**Results for crystals of the CsCl type: density, lattice parameter a, density of states near the Fermi level and Fermi velocity**

Below are the density, lattice parameter a, density of states near the Fermi level and Fermi velocity of 7 crystals of the CsCl type, all calculated with rSCAN in VASP.

| crystal | density (g/cm³) | a (Å) | DOS within 0.2 eV of the Fermi level (states/eV per atom) | mean Fermi velocity (×10⁵ m/s) |
|---|---|---|---|---|
| TiRu | 8.579 | 3.066 | 0.24 | 6.960 |
| InPd | 10.493 | 3.271 | 0.32 | 11.346 |
| GeSe | 6.087 | 3.458 | 0.56 | 7.424 |
| AlRu | 8.028 | 2.981 | 0.75 | 5.855 |
| ZnRe | 15.208 | 3.017 | 0.84 | 5.815 |
| TaNb | 12.543 | 3.310 | 1.43 | 5.498 |
| IrMo | 15.623 | 3.129 | 1.83 | 4.220 |

Of all the crystals here, IrMo has the highest density (15.623 g/cm³) and GeSe the lowest (6.087 g/cm³). There is a tendency for a higher density to come with a lower Fermi velocity. InPd doesn't follow this. Its density is higher than that of AlRu (10.493 g/cm³ against 8.028 g/cm³), yet its Fermi velocity, 11.346 ×10⁵ m/s, is higher than the 5.855 ×10⁵ m/s of AlRu.